**Films with (010) faces: surface energy, band gap and mean nearest-neighbour distance**

For 14 films with (010) faces the surface energy, band gap and mean nearest-neighbour distance were computed with PBE, using VASP 6.6.1, and the results are listed below.

| crystal | crystal structure | film | surface energy (J/m²) | band gap (eV) | mean nearest-neighbour distance (Å) |
|---|---|---|---|---|---|
| Co2Si(010) | Pnma | 7.4 Å | 2.3 | 0.000 | 2.3064 |
| MgGeN2(010) | Pna2_1 | 6.7 Å | 1.6 | 1.943 | 1.8723 |
| ZrTiGe2(010) | Amm2 | 7.7 Å | 1.5 | 0.000 | 2.6974 |
| AlBN2(010) | Cm | 8.2 Å | 1.3 | 2.019 | 1.5715 |
| Ba2LaNbO6(010) | C2/m | 6.1 Å | 0.8 | 2.215 | 2.1468 |
| Al2GaP3(010) | Cc | 11.7 Å | 0.8 | 1.224 | 2.3582 |
| AlGa5P6(010) | Cm | 11.7 Å | 0.7 | 1.179 | 2.3611 |
| Al2Ga2AsP3(010) | Cm | 5.9 Å | 0.7 | 1.092 | 2.3645 |
| Ga3As2P(010) | Imm2 | 6.0 Å | 0.6 | 0.454 | 2.4237 |
| AlIn2As2P(010) | Cm | 8.4 Å | 0.5 | 1.262 | 2.4704 |
| GaIn5As6(010) | Cm | 6.5 Å | 0.5 | 0.594 | 2.6086 |
| Zn3Be3Se2S4(010) | Cm | 16.8 Å | 0.4 | 2.732 | 2.1691 |
| BaSeS(010) | Cc | 4.9 Å | 0.4 | 1.678 | 2.5242 |
| InAlSb2(010) | Cm | 5.7 Å | 0.1 | 0.000 | 2.9089 |

In most cases, a crystal whose band gap is larger has a mean nearest-neighbour distance that is smaller. An example that does not fit is BaSeS(010) against Co2Si(010): 1.678 eV against 0.000 eV in band gap, but 2.5242 Å against 2.3064 Å in mean nearest-neighbour distance, so the mean nearest-neighbour distance of BaSeS(010) is larger.